# Calculated density, volume per atom and formation energy of crystals that contain gallium

Below you will find 17 crystals that contain gallium, together with their density, volume per atom and formation energy. These numbers were calculated using Quantum ESPRESSO and PBEsol. The mean atomic mass in the table is not a result of the calculations. It follows directly from the chemical formula.

| crystal | structure | density (g/cm³) | volume per atom (Å³) | formation energy (eV/atom) | mean atomic mass (u) |
|---|---|---|---|---|---|
| Ga3InCd2O8 | R-3m | 6.695 | 12.0 | -1.662 | 48.3 |
| YGa2N3 | Immm | 6.686 | 11.2 | -0.651 | 45.1 |
| AlGa2In2Sb5 | R3m | 5.365 | 31.1 | -0.078 | 100.5 |
| Al3Ga4BAs4N4 | P3m1 | 4.849 | 15.5 | -0.230 | 45.4 |
| YSc2Ga2N5 | R-3m | 5.837 | 11.0 | -1.217 | 38.8 |
| GaIn3As3N | Pmm2 | 5.869 | 23.1 | -0.033 | 81.6 |
| GaIn2AsP2 | I-4m2 | 4.949 | 24.4 | -0.237 | 72.7 |
| YZnGaO4 | R3m | 5.585 | 12.2 | -2.412 | 41.1 |
| GaB3Sb2P2 | Cmm2 | 5.106 | 16.6 | 0.183 | 51.0 |
| Al2GaAs2P | Imm2 | 3.841 | 21.9 | -0.428 | 50.8 |
| La2ScGaO6 | Fm-3m | 6.624 | 12.2 | -3.103 | 48.8 |
| HfGaAu2 | Heusler | 15.240 | 17.5 | -0.436 | 160.5 |
| TiGaRu2 | P4/mmm | 9.727 | 13.6 | -0.607 | 79.9 |
| Ta2Ga3 | P4/m | 12.001 | 15.8 | -0.188 | 114.2 |
| GaInTe2 | R-3m | 6.845 | 26.7 | -0.256 | 109.9 |
| ScAl2GaN4 | P3m1 | 4.021 | 11.6 | -1.282 | 28.1 |
| Al2GaSb2P | P3m1 | 4.274 | 25.8 | -0.205 | 66.4 |

Of the crystals in the table, AlGa2In2Sb5 has the largest volume per atom, at 31.1 Å³, and YSc2Ga2N5 has the smallest, at 11.0 Å³. As a rule, crystals with a larger volume per atom also have a higher mean atomic mass, though there are exceptions.

Compared with Ta2Ga3, Al2GaSb2P has the larger volume per atom (25.8 Å³ against 15.8 Å³), yet its mean atomic mass of 66.4 u is lower than the 114.2 u of Ta2Ga3. The mean volume per atom is 24.5 Å³ for the 3 crystals that contain antimony, and 16.3 Å³ for those that do not. Al3Ga4BAs4N4 and Ta2Ga3 have nearly the same volume per atom (15.5 Å³ and 15.8 Å³), but their mean atomic mass differs clearly: 45.4 u against 114.2 u.